# Calculated elastic constant C44, elastic constant C13 and Young's modulus for crystals of four elements

We calculated the elastic constant C44, elastic constant C13 and Young's modulus of 8 crystals of four elements with PET-OMAD-S, using UPET. The table collects the results.

```
crystal     structure  C44 (GPa)  C13 (GPa)  Young's modulus (GPa)
La2Sc2SiPb       I4mm        5.4         38                     56
Al3Ga2BN6        P3m1       97.0        112                    197
Zn4Si3GeN8        P-4      152.6        154                    275
Al2GaSb2As       P3m1       25.6         28                     75
CsKMgS2         P-4m2        8.6         19                     27
MgZr2N3Cl      P4/mmm       43.1         33                    234
Zn3Cd3Se5S       P3m1       16.9         39                     53
Cd8TeSe4S3        R3m       12.2         39                     39
```

The elastic constant C44 ranges from 5.4 GPa for La2Sc2SiPb up to 152.6 GPa for Zn4Si3GeN8. Crystals with a higher elastic constant C44 mostly have a higher Young's modulus too. La2Sc2SiPb and Cd8TeSe4S3 are one counterexample. The elastic constant C44 of Cd8TeSe4S3 (12.2 GPa) is higher than that of La2Sc2SiPb (5.4 GPa), but the Young's modulus of Cd8TeSe4S3 (39 GPa) is lower than that of La2Sc2SiPb (56 GPa). Mean elastic constant C44: 97.6 GPa for the 3 crystals that contain nitrogen, 13.7 GPa for all others.